The table below lists the mean nearest-neighbour distance, density and band gap of 8 crystals that contain indium, as calculated with PBEsol+D3 in GPAW 26.7.0. The mean atomic mass is not a result of the calculations. It follows directly from the chemical formula.

| crystal | structure | mean nearest-neighbour distance (Å) | mean atomic mass (u) | density (g/cm³) | band gap (eV) |
|---|---|---|---|---|---|
| LaInO3 | cubic perovskite | 2.2222 | 60.35 | 7.25 | 1.88 |
| AlIn3O6 | R3 | 1.9911 | 46.74 | 6.80 | 1.83 |
| In2O3 | R-3c | 2.1204 | 55.53 | 7.33 | 1.22 |
| InAlN2 | Pmn2_1 | 1.9437 | 42.45 | 5.60 | 1.08 |
| GaInSe2 | P-3m1 | 2.5425 | 85.62 | 5.50 | 0.42 |
| InP | rock salt | 2.7076 | 72.90 | 6.10 | 0.00 |
| InTe | C2/m | 2.8325 | 121.21 | 6.86 | 0.00 |
| LaInN2 | P4/mmm | 2.4546 | 70.44 | 7.56 | 0.00 |

The mean nearest-neighbour distance is largest for InTe, at 2.8325 Å, and smallest for InAlN2, at 1.9437 Å. On the whole, the crystals with the higher mean atomic mass are also those with the larger mean nearest-neighbour distance. Not every pair follows this pattern. For GaInSe2 the mean atomic mass is 85.62 u and for InP it is 72.90 u, so GaInSe2 has the higher mean atomic mass, yet the mean nearest-neighbour distance of GaInSe2, 2.5425 Å, is smaller than the 2.7076 Å of InP. It is usual for PBEsol+D3 to give band gaps that are smaller than those measured.